Outward shift of the neighbours, maximum shift of a host atom and gap between filled and empty levels of point defects in crystals that contain selenium: calculated values

Scope: 18 point defects in crystals that contain selenium. Quantities: outward shift of the neighbours, maximum shift of a host atom and gap between filled and empty levels. Method: PBEsol, run in SIESTA.

| crystal | crystal structure | defect | mean outward shift of neighbours (Å) | max. shift of a host atom (Å) | gap between filled and empty levels (eV) |
|---|---|---|---|---|---|
| Zn2Cd2SeS3 | P3m1 | Zn vacancy (next to 3 S and 1 Se), cell of 31 atoms | −0.108 | 0.38 | 0.0 |
| ZnHg3Se2S2 | Pmm2 | Zn vacancy, cell of 31 atoms | −0.164 | 0.35 | 0.0 |
| GaCd2AgSe4 | Pmn2_1 | Ag vacancy, cell of 31 atoms | −0.250 | 0.37 | 0.0 |
| ZnHgSe2 | P3m1 | Zn vacancy (site 3 of 3), cell of 35 atoms | −0.075 | 0.22 | 0.0 |
| SrGa2Se4 | Cccm | Ga vacancy, cell of 27 atoms | −0.183 | 0.86 | 0.0 |
| BiSbTe2Se | – | Bi-on-Se antisite, sheet, cell of 20 atoms | 0.074 | 0.18 | 0.0 |
| Cd6Te2Se3S | P3m1 | Se-on-Cd antisite (site 1 of 6), cell of 36 atoms | 0.033 | 0.16 | 0.1 |
| Cd2HgSeS2 | P3m1 | Hg-on-Cd antisite (next to 3 S and 1 Se), cell of 24 atoms | 0.020 | 0.04 | 0.2 |
| SrSe2 | I4/mcm | Se vacancy, cell of 23 atoms | −1.237 | 1.24 | 0.3 |
| Hg2SeS | P3m1 | Se vacancy, −3% biaxial strain in the (0001) plane, cell of 35 atoms | −0.380 | 0.77 | 0.4 |
| Pb3TeSeS | P3m1 | Se-on-Pb antisite (next to 3 S and 3 Se), cell of 24 atoms | 0.067 | 0.15 | 0.5 |
| Zn5HgSe6 | Pm | Se vacancy (site 2 of 6), cell of 23 atoms | −0.274 | 0.75 | 1.0 |
| SnSeS | – | Se-on-Sn antisite, sheet, cell of 36 atoms | 0.000 | 0.08 | 1.1 |
| Zn3SeS2 | P3m1 | S vacancy (site 1 of 2), cell of 23 atoms | −0.227 | 0.69 | 1.3 |
| Zn3BeSeS3 | R3m | Se vacancy, cell of 31 atoms | −0.326 | 0.57 | 1.5 |
| CdSe | zinc blende | Se vacancy, cell of 31 atoms | −0.449 | 0.75 | 1.5 |
| MgZnSe2 | R3m | Se vacancy (next to 3 Mg and 1 Zn), cell of 27 atoms | −0.409 | 0.62 | 1.8 |
| ZnBeSe2 | P3m1 | Be-on-Zn antisite, cell of 36 atoms | −0.164 | 0.18 | 2.4 |

Crystals with a larger maximum shift of a host atom mostly have a smaller outward shift of the neighbours. One exception is the Ga vacancy in SrGa2Se4 against the Se vacancy in MgZnSe2: the Ga vacancy in SrGa2Se4 has the larger maximum shift of a host atom (0.86 Å against 0.62 Å), yet its outward shift of the neighbours is larger (−0.183 Å against −0.409 Å).